### Table of Fermi velocity and mean nearest-neighbour distance for crystals that contain scandium

The Fermi velocity and mean nearest-neighbour distance given here for 16 crystals that contain scandium were calculated, with r2SCAN as the method and VASP as the code.

| crystal | mean Fermi velocity (×10⁵ m/s) | mean nearest-neighbour distance (Å) |
|---|---|---|
| La3Sc (Imm2) | 1.9 | 3.487 |
| ScIn3 (Cu3Au type) | 6.7 | 3.180 |
| Sc2AuSn (F-43m) | 1.5 | 3.015 |
| ScAg2 (I4/mmm) | 5.5 | 2.909 |
| ScGa (CsCl type) | 4.5 | 2.894 |
| Sc2ZnGa (P4/mmm) | 3.9 | 2.888 |
| ScGa3 (Cu3Au type) | 7.1 | 2.884 |
| ScPd2Sn (Heusler) | 5.3 | 2.834 |
| ScPdSn (half-Heusler) | 3.7 | 2.762 |
| LiScSn (half-Heusler) | 4.0 | 2.737 |
| ScSe (rock salt) | 6.6 | 2.734 |
| ScInP2 (P4/mmm) | 5.5 | 2.694 |
| ScS (rock salt) | 7.5 | 2.609 |
| ScBSb2 (P3m1) | 2.6 | 2.420 |
| ScNbCS (R3m) | 3.2 | 2.334 |
| ScNbC2 (P4/mmm) | 5.1 | 2.251 |

In this table, the Fermi velocity and the mean nearest-neighbour distance show no clear relation. The Fermi velocity ranges from 1.5 ×10⁵ m/s for Sc2AuSn to 7.5 ×10⁵ m/s for ScS.